The table gives calculated values of the formation energy, density and minimum direct gap for 12 crystals that contain calcium. The calculations were done in SIESTA 5.4.2 with PBE+D3.

```
crystal	formation energy (eV/atom)	density (g/cm³)	minimum direct gap (eV)
BaCaCl2F2 (R3m)	-3.44	3.37	6.0
Ca3Se2S (P-6m2)	-2.19	3.43	2.7
CaCdCl4 (C2/m)	-1.96	3.10	3.7
Ca3CdF8 (Pm-3m)	-3.70	3.87	5.2
CaMgGe (half-Heusler)	-0.55	2.97	1.4
Ca2AsCl (P3m1)	-1.79	2.66	2.0
CaMgF4 (Cmc2_1)	-3.85	3.02	6.7
CaMgF4 (Pmn2_1)	-3.81	3.38	6.3
CaMgF4 (Cmcm)	-3.80	2.88	5.8
BaCaI2F2 (R3m)	-3.10	4.50	3.7
BaCaBr2F2 (R3m)	-3.29	4.06	5.0
CaHgF4 (Cmmm)	-2.81	5.19	3.0
```

On the whole, the formation energy tends to be lower where the minimum direct gap is larger. CaCdCl4 departs from this tendency: its minimum direct gap is larger than that of CaHgF4 (3.7 eV against 3.0 eV), yet its formation energy is higher (-1.96 eV/atom against -2.81 eV/atom). The series BaCaCl2F2 6.0 eV, BaCaBr2F2 5.0 eV, BaCaI2F2 3.7 eV changes only one element, which moves down a group of the periodic table. The minimum direct gap decreases at each step.